# Table of band gap, mean nearest-neighbour distance and density, crystals that contain sodium

We calculated band gap, mean nearest-neighbour distance and density for 6 crystals that contain sodium. The runs used PBEsol+U in VASP. Results are in the table. Mean atomic mass is included for reference. It is derived from the formula alone.

```json
[
  {"crystal": "Na2MoO4", "structure": "spinel", "band gap (eV)": 4.791, "mean nearest-neighbour distance (Å)": 1.947, "mean atomic mass (u)": 29, "density (g/cm³)": 3.7},
  {"crystal": "NaCuO2", "structure": "C2/m", "band gap (eV)": 0.970, "mean nearest-neighbour distance (Å)": 1.948, "mean atomic mass (u)": 30, "density (g/cm³)": 4.4},
  {"crystal": "NaTi2BiO6", "structure": "R3", "band gap (eV)": 2.691, "mean nearest-neighbour distance (Å)": 2.025, "mean atomic mass (u)": 42, "density (g/cm³)": 5.9},
  {"crystal": "NaLaO2", "structure": "I4_1/amd", "band gap (eV)": 3.098, "mean nearest-neighbour distance (Å)": 2.417, "mean atomic mass (u)": 48, "density (g/cm³)": 5.0},
  {"crystal": "NaGdO2", "structure": "I4_1/amd", "band gap (eV)": 3.594, "mean nearest-neighbour distance (Å)": 2.323, "mean atomic mass (u)": 53, "density (g/cm³)": 6.2},
  {"crystal": "NaCrSe2", "structure": "R-3m", "band gap (eV)": 0.461, "mean nearest-neighbour distance (Å)": 2.668, "mean atomic mass (u)": 58, "density (g/cm³)": 4.7}
]
```

- Crystals with a larger mean nearest-neighbour distance mostly have a higher mean atomic mass as well.
- NaLaO2 and NaGdO2 do not fit. With 2.417 Å against 2.323 Å, NaLaO2 has the larger mean nearest-neighbour distance. Its mean atomic mass, 48 u, is nonetheless lower than that of NaGdO2, 53 u.
- The mean nearest-neighbour distance of NaCrSe2 is the largest in the set (2.668 Å). The mean nearest-neighbour distance of Na2MoO4 is the smallest (1.947 Å).